Here we gather the calculated Poisson's ratio and maximum atomic spin moment of 13 crystals that contain nickel. Every value was obtained with r2SCAN using the unnamed plane-wave code.

```
crystal,Poisson's ratio,max. spin moment of an atom (μB)
Ni2Rh7 (P-31m),0.2721,0.934
Ni7Pd (Fm-3m),0.2891,0.870
Co3Ni2Pt (I4_1/amd),0.2920,2.039
Ni7Cu (Fm-3m),0.2989,0.806
Al2NiPt5 (I4/mmm),0.3012,0.831
Co7Ni2 (P-31m),0.3044,2.010
HfTiNi2O6 (R3),0.3105,1.649
FeCoNi4Pt3 (Cm),0.3167,3.273
HfNiO3 (R-3),0.3172,1.665
La2MnNiO6 (R-3),0.3174,2.770
CaCoNiSn2 (I-4m2),0.3502,1.417
MnNi2Ge (Heusler),0.4047,3.678
MnNi2Sb (Heusler),0.4077,3.862
```

MnNi2Sb stands out with a Poisson's ratio of 0.4077, the highest in the table, while the Poisson's ratio of Ni2Rh7, at 0.2721, is the lowest. On the whole, the Poisson's ratio and the maximum atomic spin moment rise together: where the Poisson's ratio is higher, the maximum atomic spin moment is mostly larger too, with some exceptions.

A counterexample is provided by CaCoNiSn2, whose Poisson's ratio of 0.3502 is higher than the 0.2920 of Co3Ni2Pt, while its maximum atomic spin moment (1.417 μB) is nevertheless smaller than the 2.039 μB of Co3Ni2Pt. Another case runs against the tendency too. The Poisson's ratio of Ni7Cu is higher than that of Ni2Rh7, 0.2989 as against 0.2721, but Ni7Cu shows a smaller maximum atomic spin moment, 0.806 μB as opposed to 0.934 μB. Grouping the table in two, the 3 crystals that contain manganese reach a mean Poisson's ratio of 0.3766, and the other crystals one of 0.3052. A close similarity in Poisson's ratio does not guarantee one in maximum atomic spin moment. FeCoNi4Pt3 (0.3167) and HfNiO3 (0.3172) are a case in point, with a maximum atomic spin moment of 3.273 μB and 1.665 μB.